In the table, calculated values of the product of resistivity and mean free path, density of states near the Fermi level and net spin moment per atom are given for 8 crystals of three elements. The calculations were performed with VASP at the PBEsol level. The mean atomic mass is not a result of the calculations but follows directly from the chemical formula.

<table>
<tr><th>crystal</th><th>structure</th><th>resistivity × mean free path (×10⁻¹⁶ Ω m²)</th><th>mean atomic mass (u)</th><th>DOS within 0.2 eV of the Fermi level (states/eV per atom)</th><th>net moment per atom (μB)</th></tr>
<tr><td>Fe2CoPt</td><td>Pmmm</td><td>6.939</td><td>91.4</td><td>1.07</td><td>1.81</td></tr>
<tr><td>FeCoNi2</td><td>R-3m</td><td>6.149</td><td>58.0</td><td>1.06</td><td>1.34</td></tr>
<tr><td>FeCoPd2</td><td>P2/m</td><td>7.689</td><td>81.9</td><td>0.96</td><td>1.34</td></tr>
<tr><td>AlCoRu</td><td>half-Heusler</td><td>23.363</td><td>62.3</td><td>0.68</td><td>0.70</td></tr>
<tr><td>CoNi2Cu</td><td>P-6m2</td><td>5.835</td><td>60.0</td><td>1.16</td><td>0.69</td></tr>
<tr><td>CoNiCu2</td><td>P4mm</td><td>8.330</td><td>61.2</td><td>0.71</td><td>0.51</td></tr>
<tr><td>VNiPd</td><td>P4/nmm</td><td>12.428</td><td>72.0</td><td>1.03</td><td>0.29</td></tr>
<tr><td>AlCu2Mo</td><td>F-43m</td><td>9.312</td><td>62.5</td><td>0.96</td><td>0.26</td></tr>
</table>

The largest product of resistivity and mean free path in the table is found for AlCoRu (23.363 ×10⁻¹⁶ Ω m²), and the smallest for CoNi2Cu (5.835 ×10⁻¹⁶ Ω m²). The density of states near the Fermi level and the product of resistivity and mean free path are found to change in opposite directions in most cases. VNiPd goes against this: its density of states near the Fermi level is higher than that of CoNiCu2 (1.03 states/eV per atom against 0.71 states/eV per atom), yet its product of resistivity and mean free path is larger (12.428 ×10⁻¹⁶ Ω m² against 8.330 ×10⁻¹⁶ Ω m²). Averaged over the 3 crystals that contain iron, the product of resistivity and mean free path is 6.926 ×10⁻¹⁶ Ω m². For the remaining crystals, the average is 11.854 ×10⁻¹⁶ Ω m².